Density of states near the Fermi level and lattice parameter a of crystals of space group F-43m that contain silver

We ran WC calculations in Quantum ESPRESSO on 6 crystals of space group F-43m that contain silver, and what you see in the table are the resulting density of states near the Fermi level and lattice parameter a.

```
crystal   DOS within 0.2 eV of the Fermi level (states/eV per atom)  a (Å)
LiMgAgSn                                                       0.19   6.67
Li2InAg                                                        0.32   6.50
CuAgPdBi                                                       0.27   6.55
CuAgPdSb                                                       0.29   6.41
AlCuAgPd                                                       0.32   6.09
AlCoAgIr                                                       1.05   6.04
```

There's a tendency here in the other direction. Where the lattice parameter a is larger, the density of states near the Fermi level is usually lower. If you compare Li2InAg with CuAgPdSb, it goes against the trend. Li2InAg has the larger lattice parameter a (6.50 Å against 6.41 Å), and still its density of states near the Fermi level (0.32 states/eV per atom) is higher than that of CuAgPdSb (0.29 states/eV per atom). Among these crystals, AlCoAgIr has the highest density of states near the Fermi level, 1.05 states/eV per atom, while LiMgAgSn has the lowest, 0.19 states/eV per atom.